For 12 crystals of four elements we calculated the net spin moment per atom and density of states at the Fermi level with r2SCAN, using the unnamed code, and collected the results in the table below. The crystal structures were relaxed beforehand with a different method, PBEsol. The column with the mean atomic mass was not calculated. It is simply worked out from the chemical formula.

| crystal | structure | mean atomic mass (u) | net moment per atom (μB) | DOS at the Fermi level (states/eV per atom) |
|---|---|---|---|---|
| Mn4Co4CS | P4/mmm | 49.96 | 1.9 | 0.7 |
| Pr2TiZnO6 | Fm-3m | 49.11 | 0.4 | 2.2 |
| Ba2VSbO6 | Pm | 54.34 | 0.1 | 0.2 |
| SmYO2F2 | R3m | 51.54 | 0.8 | 1.6 |
| CsEuGa4H4 | P2/m | 56.78 | 0.7 | 0.4 |
| Gd2GaAu2P | P-6m2 | 134.86 | 2.4 | 0.5 |
| Gd2GaAu2As | P-6m2 | 142.18 | 2.4 | 0.4 |
| EuZn2AlPt | Imm2 | 100.96 | 1.4 | 0.6 |
| Gd2GaAu2Bi | P-6m2 | 164.52 | 2.5 | 0.5 |
| V2Pd3PtGe2 | Pm | 95.19 | 0.4 | 0.7 |
| La2TiCoO6 | Fm-3m | 48.06 | 0.3 | 0.5 |
| Y2TiCoO6 | Fm-3m | 38.06 | 0.1 | 0.2 |

If you separate the 3 crystals that contain gadolinium from the others, their mean net spin moment per atom is 2.4 μB, against 0.7 μB for the remainder. As a rule, the mean atomic mass is higher where the net spin moment per atom is larger. This is a tendency, not a strict law. Mn4Co4CS and V2Pd3PtGe2 go against this tendency. Mn4Co4CS has the larger net spin moment per atom of the two (1.9 μB against 0.4 μB), yet its mean atomic mass (49.96 u) is lower than that of V2Pd3PtGe2 (95.19 u). Compare Pr2TiZnO6 with Ba2VSbO6 as well: Pr2TiZnO6 has the larger net spin moment per atom of the two, 0.4 μB against 0.1 μB, and still its mean atomic mass, 49.11 u, is lower than the 54.34 u found for Ba2VSbO6.